Point defects in crystals that contain platinum: substitution energy, change in volume per atom and distance to the site's neighbours

Below are substitution energy, change in volume per atom and distance to the site's neighbours for 10 point defects in crystals that contain platinum. All values come from MACE-MPA-0 calculations run in MACE.

| crystal | crystal structure | defect | substitution energy (eV) | change in volume (%) | mean distance to neighbours (Å) |
|---|---|---|---|---|---|
| Pd3PtTe4Se4 | P3m1 | S-doped, cell of 36 atoms | 0.3 | -0.6 | 2.494 |
| PtRu2 | R32 | Pd-doped, cell of 24 atoms | 0.5 | 0.6 | 2.754 |
| Pt2MoSi3 | Pmc2_1 | Zn-doped, cell of 24 atoms | 0.8 | 0.6 | 2.628 |
| PdPtS2 | Pmm2 | Sb-doped, cell of 32 atoms | 0.8 | 2.3 | 2.630 |
| Pt2Bi3Sb | R-3 | Pb-doped, cell of 24 atoms | 0.4 | 0.8 | 2.940 |
| YPtBi | half-Heusler | Ag-doped, cell of 24 atoms | 1.6 | -0.7 | 2.919 |
| Al3Pt2 | P-3m1 | Sn-doped, cell of 45 atoms | 1.3 | 1.0 | 2.901 |
| BaPtP | P2_13 | Sr-doped, cell of 24 atoms | -0.1 | -0.8 | 3.693 |
| AlPt3 | P4/mbm | Au-doped, cell of 32 atoms | 0.6 | 0.4 | 2.872 |
| Pt2Si | P31m | Pd-doped, cell of 27 atoms | -0.3 | -0.3 | 2.828 |

The table shows no clear relation between change in volume per atom and distance to the site's neighbours. The largest distance to the site's neighbours belongs to Sr-doped BaPtP with 3.693 Å, the smallest distance to the site's neighbours to S-doped Pd3PtTe4Se4 with 2.494 Å.

Only neutral defects are considered, and the reference for exchanged atoms is the pure elements.